Results for crystals that contain lead: effective electron mass and minimum direct gap

For 9 crystals that contain lead, the effective electron mass and minimum direct gap were calculated with vdW-DF-C09 using SIESTA 5.4.2, and the results are given below. The crystal structures were relaxed beforehand with a different method, PBEsol. Values of mean atomic mass follow from each formula and are not outputs of the calculations.

| crystal | structure | electron mass (mₑ) | minimum direct gap (eV) | mean atomic mass (u) |
|---|---|---|---|---|
| SrPbSb4O12 | P-31m | 0.384 | 2.9 | 54.10 |
| CaPbSb4O12 | P-31m | 0.384 | 2.8 | 51.46 |
| MgPbSb4O12 | P-31m | 0.353 | 2.5 | 50.59 |
| CdPbSb4O12 | P-31m | 0.311 | 2.2 | 55.48 |
| ZrTiPb2O6 | Amm2 | 0.304 | 2.2 | 64.95 |
| ZrSnPb2O6 | Fm-3m | 0.275 | 2.5 | 72.03 |
| SnPbO3 | cubic perovskite | 0.223 | 2.1 | 74.78 |
| Rb2SnPbIBr5 | Pmmm | 0.138 | 0.7 | 102.33 |
| Tl2SnPbIBr5 | Pmmm | 0.123 | 0.5 | 126.11 |

The minimum direct gap generally follows the effective electron mass: a larger effective electron mass mostly comes with a larger minimum direct gap. Compare CdPbSb4O12 and ZrSnPb2O6: the effective electron mass is 0.311 mₑ for CdPbSb4O12 and 0.275 mₑ for ZrSnPb2O6, yet the minimum direct gap of CdPbSb4O12, 2.2 eV, is smaller than that of ZrSnPb2O6, 2.5 eV. Averaged over the 4 crystals that contain tin, the minimum direct gap is 1.4 eV, compared with 2.5 eV for the rest.